Point defects in crystals that contain sulfur and their calculated defect formation energy and gap between filled and empty levels

Calculations with VASP 6.6.1 at the PBEsol level supply the defect formation energy and gap between filled and empty levels of the 17 point defects in crystals that contain sulfur assembled in the table.

<table>
<tr><th>crystal</th><th>crystal structure</th><th>defect</th><th>defect formation energy (eV)</th><th>gap between filled and empty levels (eV)</th></tr>
<tr><td>Na6S2ClO8F</td><td>Fm-3m</td><td>Cl-on-S antisite, cell of 36 atoms</td><td>9.46</td><td>0.52</td></tr>
<tr><td>CaSO4</td><td>P6_222</td><td>S vacancy, cell of 35 atoms</td><td>9.21</td><td>0.60</td></tr>
<tr><td>La2SO2</td><td>C2/m</td><td>O vacancy, +1.2% biaxial strain in the (10-10) plane, cell of 29 atoms</td><td>6.37</td><td>0.37</td></tr>
<tr><td>W2MoSe2S4</td><td>–</td><td>Se-on-W antisite (next to 4 S and 2 Se), sheet, cell of 27 atoms</td><td>5.85</td><td>0.13</td></tr>
<tr><td>Zn4SeS3</td><td>P3m1</td><td>Zn vacancy (site 4 of 4), cell of 31 atoms</td><td>3.17</td><td>0.00</td></tr>
<tr><td>Zn3Cd3SeS5</td><td>P3m1</td><td>S vacancy (site 3 of 5), cell of 35 atoms</td><td>3.13</td><td>1.19</td></tr>
<tr><td>Cd5HgS6</td><td>P3m1</td><td>S vacancy (site 1 of 6), cell of 35 atoms</td><td>2.64</td><td>0.78</td></tr>
<tr><td>Ge2SeS</td><td>Cm</td><td>Ge interstitial, cell of 37 atoms</td><td>2.20</td><td>0.00</td></tr>
<tr><td>CoSbS</td><td>P2_13</td><td>Sb-on-S antisite, cell of 24 atoms</td><td>2.13</td><td>0.00</td></tr>
<tr><td>Na3AgS2</td><td>Ibam</td><td>S-on-Ag antisite, cell of 24 atoms</td><td>1.16</td><td>0.24</td></tr>
<tr><td>Ba3SnS5</td><td>I4/mcm</td><td>S vacancy (6-fold site), cell of 35 atoms</td><td>1.14</td><td>1.76</td></tr>
<tr><td>InAgS2</td><td>I-42d</td><td>In-on-Ag antisite, cell of 32 atoms</td><td>0.93</td><td>0.00</td></tr>
<tr><td>Ge6TeSe2S3</td><td>P3m1</td><td>Te-on-Se antisite (site 1 of 2), cell of 36 atoms</td><td>0.49</td><td>0.25</td></tr>
<tr><td>TiCdCu2S4</td><td>I-42m</td><td>Cd-on-Cu antisite, cell of 32 atoms</td><td>0.39</td><td>0.00</td></tr>
<tr><td>Cd2SeS</td><td>R3m</td><td>S-on-Se antisite (site 2 of 2), cell of 32 atoms</td><td>-0.13</td><td>0.58</td></tr>
<tr><td>WSeS</td><td>–</td><td>S-on-Se antisite, sheet, cell of 36 atoms</td><td>-0.54</td><td>1.80</td></tr>
<tr><td>Ga2SeS2</td><td>Cc</td><td>Li interstitial, cell of 31 atoms</td><td>-0.66</td><td>0.00</td></tr>
</table>

Knowing the gap between filled and empty levels of a crystal in this set says little about its defect formation energy, since the two vary without any evident pattern. The 3 crystals that contain oxygen have a mean defect formation energy of 8.35 eV, compared with 1.56 eV for the remainder. The Li interstitial in Ga2SeS2 has the lowest defect formation energy in the table, -0.66 eV, whereas that of the Cl-on-S antisite in Na6S2ClO8F, 9.46 eV, is the highest. All defects considered here are neutral, with energies given for atoms exchanged with the pure elements.